We calculated the gap between filled and empty levels, maximum atomic spin moment, maximum shift of a host atom and defect formation energy of 8 point defects in crystals that contain nitrogen with r2SCAN+D3(BJ), using the unnamed code, and collect the results in the table below.

| crystal | crystal structure | defect | gap between filled and empty levels (eV) | max. spin moment of an atom (μB) | max. shift of a host atom (Å) | defect formation energy (eV) |
|---|---|---|---|---|---|---|
| AgCNO | Cmcm | N vacancy, cell of 31 atoms | 0.08 | 0.1 | 1.576 | -0.797 |
| AlBN2 | Pmc2_1 | H interstitial, cell of 65 atoms | 1.57 | 0.2 | 0.700 | 3.365 |
| KMgScN2 | P-4m2 | Mg vacancy, cell of 39 atoms | 0.00 | 0.3 | 0.268 | 4.809 |
| Ga3AsN2 | Cmc2_1 | Ga vacancy (3-fold site), cell of 35 atoms | 0.32 | 0.3 | 0.707 | 5.141 |
| Al2GaInN4 | I-4 | Ga vacancy, cell of 39 atoms | 0.42 | 0.5 | 0.264 | 7.523 |
| Si2GeN4 | Imma | Si vacancy (4-fold site), cell of 55 atoms | 0.00 | 0.5 | 0.248 | 11.205 |
| AlIn5N6 | P3m1 | In vacancy (site 1 of 5), cell of 35 atoms | 0.14 | 0.7 | 0.192 | 6.790 |
| SiGe3Sn2N8 | R3m | Sn vacancy (4-fold site), cell of 27 atoms | 0.00 | 0.7 | 0.100 | 8.060 |

The maximum atomic spin moment and the maximum shift of a host atom are inversely correlated: where the maximum atomic spin moment is larger, the maximum shift of a host atom is usually smaller. Comparing the Ga vacancy in Ga3AsN2 and the H interstitial in AlBN2 shows a deviation from this behaviour, since the Ga vacancy in Ga3AsN2 combines a larger maximum atomic spin moment (0.3 μB against 0.2 μB) with a maximum shift of a host atom that is larger (0.707 Å against 0.700 Å).

The defects were treated as neutral, and their energies are referenced to atoms exchanged with the pure elements.